Calculated mean nearest-neighbour distance, density of states near the Fermi level and surface energy for a set of films that contain niobium

For 9 films that contain niobium, the mean nearest-neighbour distance, density of states near the Fermi level and surface energy listed in the table are results of calculations carried out with VASP 6.6.1 at the PBEsol level.

| crystal | crystal structure | film | mean nearest-neighbour distance (Å) | DOS within 0.2 eV of the Fermi level (states/eV per atom) | surface energy (J/m²) |
|---|---|---|---|---|---|
| TaNbVC3(010) | Imm2 | 8.7 Å | 2.076 | 0.452 | 1.6 |
| TiNbC2(110) | P4/mmm | 6.6 Å | 2.132 | 0.239 | 1.7 |
| Ta3Nb2C5(010) | Immm | 6.7 Å | 2.150 | 0.325 | 1.8 |
| NbAl2Ru(100) | I-4m2 | 5.9 Å | 2.633 | 0.588 | 2.1 |
| Nb2CS(11-20) | P6_3/mmc | 8.2 Å | 2.234 | 0.537 | 2.2 |
| NbPt2(001) | Immm | 4.2 Å | 2.787 | 1.034 | 2.6 |
| TaNb2Ru9(0001) | P-3m1 | 6.7 Å | 2.650 | 1.284 | 2.7 |
| NbVCN(11-20) | P3m1 | 4.3 Å | 1.983 | 0.779 | 3.0 |
| NbVC2(11-20) | P-6m2 | 4.5 Å | 1.872 | 0.716 | 3.3 |

In most of these crystals a higher surface energy is matched by a higher density of states near the Fermi level, although this holds as a tendency rather than a rule. A counterexample is provided by NbVC2(11-20), whose surface energy is higher than that of NbPt2(001) (3.3 J/m² against 2.6 J/m²) while its density of states near the Fermi level is lower (0.716 states/eV per atom against 1.034 states/eV per atom).